Using VASP 6.6.1 with r2SCAN+D3(BJ), the minimum direct gap, layer spacing and mean nearest-neighbour distance were calculated for 10 sheets that contain tin, and the results are gathered in the table.

| crystal | form | minimum direct gap (eV) | layer spacing (Å) | mean nearest-neighbour distance (Å) |
|---|---|---|---|---|
| SnF4 | 3 layers | 4.4 | 3.88 | 1.951 |
| PtSn2S6 | 2 layers | 2.0 | 5.78 | 2.464 |
| Zr2HfSnS8 | 2 layers | 1.6 | 5.92 | 2.542 |
| HfSn2S6 | 2 layers | 1.8 | 5.98 | 2.551 |
| PtSn2Se5S | 2 layers | 1.5 | 6.11 | 2.505 |
| GeSn3Se8 | 2 layers | 0.7 | 6.22 | 2.647 |
| SnSe2 | turned 180°, Se over Se | 1.3 | 7.03 | 2.711 |
| CdSnS2 | 2 layers | 0.8 | 7.73 | 2.540 |
| ZnSnTe2 | parallel, Te over Zn | 0.8 | 8.44 | 2.706 |
| BaSnF4 | 2 layers | 3.8 | 10.90 | 2.321 |

There is a general trend for the mean nearest-neighbour distance to be smaller where the minimum direct gap is larger. Still, there are departures from the trend, such as HfSn2S6 and PtSn2Se5S. Here HfSn2S6 has the larger minimum direct gap, at 1.8 eV against 1.5 eV, while its mean nearest-neighbour distance is larger, at 2.551 Å against 2.505 Å. We see a further exception when comparing SnSe2 with GeSn3Se8. The minimum direct gap is larger for SnSe2 than for GeSn3Se8 (1.3 eV and 0.7 eV), whereas the mean nearest-neighbour distance of SnSe2, 2.711 Å, is larger than the 2.647 Å of GeSn3Se8. The minimum direct gap spans from 0.7 eV for GeSn3Se8 up to 4.4 eV for SnF4.